Each row of the table is one of 17 bismuth-doped crystals, and the columns give the distance to the site's neighbours and substitution energy. These values were obtained by calculation with PET-MAD-S 1.6 in UPET.

```
crystal	crystal structure	defect	mean distance to neighbours (Å)	substitution energy (eV)
HfSiC2	Cmc2_1	Bi-doped, +1.5% biaxial strain in the (10-10) plane, cell of 32 atoms	2.256	3.08
Sn2Pb3SeS4	Cm	Bi-doped, cell of 30 atoms	2.916	0.41
SiGe	Pm	Bi-doped, cell of 24 atoms	2.634	1.52
Si3Sn	P-4m2	Bi-doped, cell of 32 atoms	2.662	0.89
Ag2HgSnTe2Se2	Fmm2	Bi-doped, cell of 32 atoms	2.953	0.30
Si2GeN4	Imma	Bi-doped, cell of 28 atoms	2.127	5.87
Ta3CN2	R32	Bi-doped, cell of 24 atoms	2.442	6.50
PtRhO4	Cmmm	Bi-doped, cell of 24 atoms	2.103	0.12
Si5Ge	C2/m	Bi-doped, cell of 36 atoms	2.641	1.36
CuAuSn2	P-6m2	Bi-doped, cell of 32 atoms	2.935	0.34
Hf3TiTe8	–	Bi-doped, sheet, cell of 36 atoms	3.061	1.91
SrGaGeH	P3m1	Bi-doped, cell of 36 atoms	2.648	4.29
InSb3Te6	–	Bi-doped, sheet, cell of 20 atoms	2.996	0.50
TaTe4	Cccm	Bi-doped, cell of 30 atoms	3.148	1.88
AlAgTe2	R-3m	Bi-doped, cell of 28 atoms	2.935	1.28
TaNb2N3	P-6m2	Bi-doped, +1.5% biaxial strain in the (0001) plane, cell of 24 atoms	2.431	6.38
GePbO4	Cmmm	Bi-doped, cell of 24 atoms	2.135	0.03
```

For substitution energy, the table runs from 0.03 eV for Bi-doped GePbO4 up to 6.50 eV for Bi-doped Ta3CN2. It is worth checking whether substitution energy and distance to the site's neighbours are related. In this table they show no clear connection. Group the crystals by whether they contain nitrogen. The 3 that do have a mean substitution energy of 6.25 eV, the others one of 1.28 eV.